### Calculated density, volume per atom and formation energy for crystals of four elements

For 20 crystals of four elements, we calculated the density, volume per atom and formation energy with PBE in CP2K, and the results are collected below. The mean atomic mass was worked out from the formula of each crystal, not from the calculations.

| crystal | structure | density (g/cm³) | volume per atom (Å³) | formation energy (eV/atom) | mean atomic mass (u) |
|---|---|---|---|---|---|
| BaPbPI | Pmm2 | 4.2 | 49.854 | -0.74 | 125.6 |
| AuSn2SbTe5 | P3m1 | 7.1 | 31.063 | -0.13 | 132.7 |
| Al2InSb2As | Cm | 4.5 | 29.827 | -0.22 | 81.2 |
| PbSb2P2I2 | R3m | 6.1 | 29.789 | 0.08 | 109.5 |
| Sc2ZrAs2Se2 | Pmmm | 5.1 | 22.822 | -1.27 | 69.8 |
| Al4Sb2PN | R3m | 3.7 | 22.428 | -0.18 | 49.6 |
| Ti2TaVMo2 | Pmma | 8.7 | 16.562 | 0.11 | 86.6 |
| KNa2AlF6 | Fm-3m | 2.4 | 15.743 | -2.98 | 22.6 |
| TiTaCoRu | P4mm | 11.0 | 14.701 | -0.42 | 97.2 |
| NiPd2RuSi4 | Pm | 7.2 | 13.996 | -0.53 | 60.6 |
| Sr2RuSnO6 | I4/m | 6.1 | 13.460 | -1.88 | 49.1 |
| Ni3PdSi3Ge | Pm | 6.8 | 13.447 | -0.41 | 54.9 |
| RbLiTa2O6 | Pmm2 | 7.0 | 13.045 | -2.68 | 55.0 |
| KLiTa2O6 | Pmm2 | 6.6 | 12.698 | -2.73 | 50.4 |
| Al3GaIn2N6 | Cm | 5.1 | 12.539 | -0.73 | 38.7 |
| CaTi2PbO6 | Imm2 | 6.0 | 12.241 | -2.71 | 43.9 |
| Si4GeSnN8 | Pm | 4.1 | 11.990 | -0.54 | 29.7 |
| Ta2Nb4C3N3 | Pm | 10.0 | 11.190 | -0.77 | 67.6 |
| ZrTi2GeO8 | P-1 | 4.8 | 11.118 | -2.68 | 32.3 |
| HfTi2RuO8 | P422 | 6.9 | 10.046 | -2.45 | 41.9 |

- In this set, HfTi2RuO8 has the smallest volume per atom, at 10.046 Å³, and BaPbPI the largest volume per atom, at 49.854 Å³.
- The volume per atom and the mean atomic mass go roughly together in this table, in that a larger volume per atom usually comes with a higher mean atomic mass.
- One exception is KNa2AlF6 against Ta2Nb4C3N3: KNa2AlF6 has the larger volume per atom (15.743 Å³ against 11.190 Å³), yet its mean atomic mass is lower, at 22.6 u compared with 67.6 u.